### Maximum shift of a host atom and maximum gap near the Fermi level of point defects in crystals that contain tantalum

The unnamed code was used to calculate the maximum shift of a host atom and maximum gap near the Fermi level of 8 point defects in crystals that contain tantalum with PBE, and the results were entered in the table.

```
crystal,crystal structure,defect,max. shift of a host atom (Å),max. gap near the Fermi level (eV)
YScTa2O8,P2,"O interstitial, cell of 25 atoms",0.9,3.740
LuScTa2O8,C2,"O vacancy (site 2 of 4), cell of 23 atoms",0.1,2.322
Ta2O5,Cmmm,"Cu interstitial, +1.5% biaxial strain in the (001) plane, cell of 43 atoms",0.2,1.190
TaNb2BiO10,Amm2,"O vacancy (site 3 of 6), cell of 27 atoms",2.6,1.576
TaInO4,P2/c,"H interstitial, cell of 25 atoms",0.2,3.563
YTaPb2O6,Amm2,"Pb interstitial, cell of 31 atoms",0.9,0.329
YTaO4,P2/c,"Y vacancy, cell of 23 atoms",0.3,3.289
Na2TaNbO6,R3,"Ta interstitial, cell of 41 atoms",3.3,2.534
```

The maximum gap near the Fermi level of a crystal here gave no useful indication of its maximum shift of a host atom. The maximum shift of a host atom ranged from 0.1 Å for the O vacancy in LuScTa2O8 to 3.3 Å for the Ta interstitial in Na2TaNbO6.